The table lists band gaps for 16 crystals of two elements, calculated with LDA in PySCF 2.15.1. Atomic positions and cell parameters were taken from a preceding rev-vdW-DF2 relaxation. Mean atomic mass is listed for reference. It is determined by the formula and not by the calculations.

```
crystal            band gap (eV)  mean atomic mass (u)
PbI2 (P6_3mc)              2.034                153.67
ReTe2 (P6_3/mmc)           0.000                147.14
PbBr2 (P6_3mc)             2.360                122.34
PtSe2 (CdI2 type)          0.000                117.67
HgS (P3_221)               1.177                116.33
CoTe2 (CdI2 type)          0.000                104.71
CoTe2 (P6_3/mmc)           0.000                104.71
CrTe2 (Pa-3)               0.000                102.40
GeTe (Pnma)                0.420                100.11
GeSe (wurtzite)            0.799                 75.80
GeSe (NiAs type)           0.000                 75.80
CdS (P3_221)               0.704                 72.23
GeS (wurtzite)             0.876                 52.34
ZnS (P6_222)               1.288                 48.72
BP (Fmm2)                  0.000                 20.89
BP (P-6m2)                 0.578                 20.89
```

Sorting the entries by mean atomic mass does not produce any recognizable order in band gap. PtSe2 and HgS have nearly the same mean atomic mass (117.67 u and 116.33 u) but clearly different band gaps (0.000 eV and 1.177 eV). Averaged over the 5 crystals that contain tellurium, the band gap is 0.084 eV. Averaged over the rest, it is 0.892 eV.

Measured band gaps are usually larger than those calculated with LDA.